For 7 crystals that contain zirconium, the mean nearest-neighbour distance and density of states near the Fermi level were calculated with WC using SIESTA 5.4.2. The results are collected in the following table. Mean atomic masses are included for reference. They follow from the formula and are not outputs of the calculations.

| crystal | structure | mean nearest-neighbour distance (Å) | DOS within 0.2 eV of the Fermi level (states/eV per atom) | mean atomic mass (u) |
|---|---|---|---|---|
| ZrHf2C3 | I4/mmm | 2.31 | 0.14 | 80.7 |
| ZrMoP2 | Imm2 | 2.50 | 0.29 | 62.3 |
| Zr2TiN3 | P-3m1 | 2.21 | 0.34 | 45.4 |
| Zr2NbN3 | P-3m1 | 2.25 | 0.36 | 52.9 |
| Zr3TiN4 | P4/mmm | 2.19 | 0.36 | 47.2 |
| ZrHf2NbN4 | I-4m2 | 2.23 | 0.37 | 74.6 |
| ZrTi2N3 | Immm | 2.13 | 0.41 | 38.2 |

Of the crystals in the table, ZrTi2N3 has the highest density of states near the Fermi level at 0.41 states/eV per atom, and ZrHf2C3 the lowest at 0.14 states/eV per atom. A larger mean nearest-neighbour distance mostly goes together with a lower density of states near the Fermi level in this table. Not every pair follows the trend, however. Zr2NbN3 has a larger mean nearest-neighbour distance than Zr2TiN3, with 2.25 Å compared with 2.21 Å, but its density of states near the Fermi level of 0.36 states/eV per atom is higher than the 0.34 states/eV per atom of Zr2TiN3. Dividing the table into the 3 crystals that contain titanium and the remainder gives mean densities of states near the Fermi level of 0.37 states/eV per atom and 0.29 states/eV per atom, respectively.